Each row of the table is one of 10 sulfur-doped crystals. The gap between filled and empty levels, distance to the site's neighbours and change in volume per atom are given for each. The calculations used PBE+D3(BJ) and were run in VASP.

```
crystal   crystal structure                     defect  gap between filled and empty levels (eV)  mean distance to neighbours (Å)  change in volume (%)
LuIO                 P4/nmm  S-doped, cell of 24 atoms                                      0.00                             3.61                -1.885
YIO                  P4/nmm  S-doped, cell of 24 atoms                                      0.00                             3.64                -1.716
BiTe                  P-3m1  S-doped, cell of 36 atoms                                      0.08                             2.80                -1.050
BiSb5Te6               P3m1  S-doped, cell of 36 atoms                                      0.10                             2.71                -0.971
ZrNCl                  R-3m  S-doped, cell of 24 atoms                                      0.00                             2.85                -0.472
HfCl4                  P2/c  S-doped, cell of 30 atoms                                      0.86                             2.58                -0.340
As4P3Cl3                 Pc  S-doped, cell of 40 atoms                                      0.00                             2.52                -0.101
InAlN2                 P3m1  S-doped, cell of 48 atoms                                      0.00                             2.40                 3.246
SbOF                   Pnma  S-doped, cell of 24 atoms                                      0.18                             2.47                 3.605
AlN               rock salt  S-doped, cell of 32 atoms                                      0.00                             2.22                 6.298
```

For S-doped YIO the distance to the site's neighbours is 3.64 Å. No crystal in the table goes above that. For S-doped AlN it is 2.22 Å, and none goes below. The change in volume per atom and the distance to the site's neighbours tend to move in opposite directions in this table. A crystal with a larger change in volume per atom will most often have a smaller distance to the site's neighbours. A few may break the pattern. Here is a case that breaks the rule. S-doped YIO has a change in volume per atom of -1.716 %, S-doped LuIO one of -1.885 %. So the change in volume per atom is larger for S-doped YIO. Its distance to the site's neighbours is 3.64 Å, though, and that is larger than 3.61 Å for S-doped LuIO. Look at the 3 crystals that contain oxygen. On average their distance to the site's neighbours is 3.24 Å. For all the others it is 2.58 Å.